### Comparing crystals that contain iron by net spin moment per atom, density of states near the Fermi level and formation energy

The following table holds results for 13 crystals that contain iron, namely their net spin moment per atom, density of states near the Fermi level and formation energy. These were computed with r2SCAN in VASP. The mean atomic mass is taken from the formula of each crystal and does not come from the calculations.

| crystal | structure | net moment per atom (μB) | DOS within 0.2 eV of the Fermi level (states/eV per atom) | formation energy (eV/atom) | mean atomic mass (u) |
|---|---|---|---|---|---|
| MnFe2PdPt2 | P4/mmm | 1.9 | 0.61 | -0.360 | 110.5 |
| Fe3Co3Pt2 | P-4m2 | 1.9 | 0.66 | -0.184 | 91.8 |
| TiFeNiPt | P4mm | 0.7 | 0.75 | -0.442 | 89.4 |
| FePbO2 | Cmcm | 0.7 | 0.31 | -1.077 | 73.8 |
| Ba2FeBiO6 | Fm-3m | 0.3 | 0.10 | -2.111 | 63.5 |
| Fe3As | Cu3Au type | 2.1 | 0.40 | -0.070 | 60.6 |
| FeCu3Se2S2 | Cmm2 | 0.4 | 0.39 | -0.343 | 58.6 |
| FeCo3 | Cu3Au type | 2.0 | 0.59 | -0.039 | 58.2 |
| Sr2FePbO6 | I4/m | 0.4 | 0.03 | -2.068 | 53.4 |
| Sr2FeWO6 | Fm-3m | 0.4 | 0.18 | -2.691 | 51.1 |
| CrAl2FeCo4 | R-3m | 1.0 | 0.49 | -0.315 | 49.7 |
| Al3Fe4 | I4/mmm | 1.3 | 0.44 | -0.204 | 43.5 |
| LaAl2FeO6 | P4/mmm | 0.5 | 0.10 | -2.732 | 34.5 |

In this table, a higher formation energy mostly goes along with a larger net spin moment per atom. FePbO2 and FeCu3Se2S2 are one counterexample. The formation energy of FeCu3Se2S2 (-0.343 eV/atom) is higher than that of FePbO2 (-1.077 eV/atom), but the net spin moment per atom of FeCu3Se2S2 (0.4 μB) is smaller than that of FePbO2 (0.7 μB). The two ends of the net spin moment per atom column are Fe3As, whose value of 2.1 μB is the largest, and Ba2FeBiO6, whose value of 0.3 μB is the smallest. If only the 5 crystals that contain oxygen are considered, the mean net spin moment per atom is 0.5 μB. The remaining crystals give a mean of 1.4 μB.